### Crystals that contain zirconium: minimum direct gaps

Calculations with r2SCAN in VASP gave the minimum direct gaps of 19 crystals that contain zirconium shown in the table. Structure relaxation was carried out with PBE prior to the calculations reported here. The mean atomic mass is not a calculated result. It follows from the chemical formula.

```json
[
  {"crystal": "ZrTiZn2O6", "structure": "R3", "minimum direct gap (eV)": 3.72, "mean atomic mass (u)": 37},
  {"crystal": "Zr3Si3N8", "structure": "R3", "minimum direct gap (eV)": 2.83, "mean atomic mass (u)": 34},
  {"crystal": "SrZrAl2O6", "structure": "P4/mmm", "minimum direct gap (eV)": 2.70, "mean atomic mass (u)": 33},
  {"crystal": "SrZrSnPbO6", "structure": "I-4", "minimum direct gap (eV)": 3.81, "mean atomic mass (u)": 60},
  {"crystal": "Zr3HfO8", "structure": "P2", "minimum direct gap (eV)": 4.81, "mean atomic mass (u)": 48},
  {"crystal": "SrZrAl6O12", "structure": "C2", "minimum direct gap (eV)": 3.76, "mean atomic mass (u)": 27},
  {"crystal": "SrZr2SnO6", "structure": "Amm2", "minimum direct gap (eV)": 3.79, "mean atomic mass (u)": 48},
  {"crystal": "ZrO2", "structure": "rutile", "minimum direct gap (eV)": 4.06, "mean atomic mass (u)": 41},
  {"crystal": "ZrHfO4", "structure": "Pc", "minimum direct gap (eV)": 4.74, "mean atomic mass (u)": 56},
  {"crystal": "ZrO2", "structure": "P4_2/nmc", "minimum direct gap (eV)": 4.66, "mean atomic mass (u)": 41},
  {"crystal": "PbZrO3", "structure": "Pnma", "minimum direct gap (eV)": 3.13, "mean atomic mass (u)": 69},
  {"crystal": "Zr3SiGe2O12", "structure": "P2", "minimum direct gap (eV)": 5.09, "mean atomic mass (u)": 36},
  {"crystal": "ZrMn2SnO6", "structure": "R3", "minimum direct gap (eV)": 1.99, "mean atomic mass (u)": 42},
  {"crystal": "KYZr2O6", "structure": "Amm2", "minimum direct gap (eV)": 4.69, "mean atomic mass (u)": 41},
  {"crystal": "ZrSi3O8", "structure": "P3m1", "minimum direct gap (eV)": 5.04, "mean atomic mass (u)": 25},
  {"crystal": "BaCaZr2O6", "structure": "Amm2", "minimum direct gap (eV)": 4.11, "mean atomic mass (u)": 46},
  {"crystal": "Sr2ZrTiO6", "structure": "I4/m", "minimum direct gap (eV)": 3.03, "mean atomic mass (u)": 41},
  {"crystal": "ZrHf3Se8", "structure": "Immm", "minimum direct gap (eV)": 0.37, "mean atomic mass (u)": 105},
  {"crystal": "BaZrO2F2", "structure": "R3m", "minimum direct gap (eV)": 4.62, "mean atomic mass (u)": 50}
]
```

The largest value of minimum direct gap belongs to Zr3SiGe2O12 (5.09 eV), the smallest to ZrHf3Se8 (0.37 eV). No clear dependence of minimum direct gap on mean atomic mass is apparent in these data.